The table we put together listed the distance to the site's neighbours and substitution energy of 11 point defects in crystals that contain selenium, all calculated with MACE-MPA-0 in MACE 0.3.16.

```
crystal,crystal structure,defect,mean distance to neighbours (Å),substitution energy (eV)
Sn4Se7S,–,"Cl-doped, sheet, cell of 36 atoms",2.8088,-0.88
Cu3SbSe4,I-42m,"Si-doped, cell of 32 atoms",2.3538,-0.80
Pb6Te2Se3S,P3m1,"Li-doped, cell of 36 atoms",3.0850,-0.62
Cu3AsSe4,I-42m,"Mn-doped, cell of 32 atoms",2.4522,-0.48
Cu2GeSe3,Imm2,"Cl-doped, cell of 30 atoms",2.5205,-0.16
MnBi2Se4,C2/m,"Sb-doped, cell of 28 atoms",3.1347,0.27
Ga2CuAgSe4,I-4,"Pd-doped, cell of 32 atoms",2.5259,0.54
Be4Te3Se,P-43m,"As-doped, cell of 32 atoms",2.2273,0.64
Sn5Se3S2,C2/m,"As-doped, cell of 30 atoms",2.9165,0.83
SiSeS,–,"As-doped, sheet, cell of 36 atoms",2.4302,1.17
MgZnSe2,P-4m2,"In-doped, cell of 32 atoms",2.6550,1.70
```

We looked for a link between substitution energy and distance to the site's neighbours and, for these crystals, did not find a clear one.

The defects were neutral, and their energies were for atoms exchanged with the pure elements.